The table lists the densities of states near the Fermi level of 9 crystals that contain cadmium, calculated with WC in FLEUR MaX-R8.1. Atomic positions and cell parameters were taken from earlier relaxations with PBEsol. Unlike the other columns, the mean atomic mass was derived from the formula.

```
crystal	mean atomic mass (u)	DOS within 0.2 eV of the Fermi level (states/eV per atom)
Cd2MoC2 (Imm2)	69.0	0.27
AlCd (R-3m)	69.7	0.33
CdRhGe3 (I4mm)	86.6	0.36
Cd2ReC2 (Imm2)	87.0	0.39
AlCd2Pd (Pm)	89.6	0.36
Cd3Te2S (P-3m1)	104.1	0.29
Cd3Pd (Cu3Au type)	110.9	0.31
TlCdSbS (R3m)	117.7	0.08
Cd4Pt (Ccce)	128.9	0.41
```

The data give no indication of a systematic dependence of the mean atomic mass on the density of states near the Fermi level. Cd4Pt has the highest density of states near the Fermi level of all entries, 0.41 states/eV per atom, while TlCdSbS has the lowest density of states near the Fermi level, 0.08 states/eV per atom.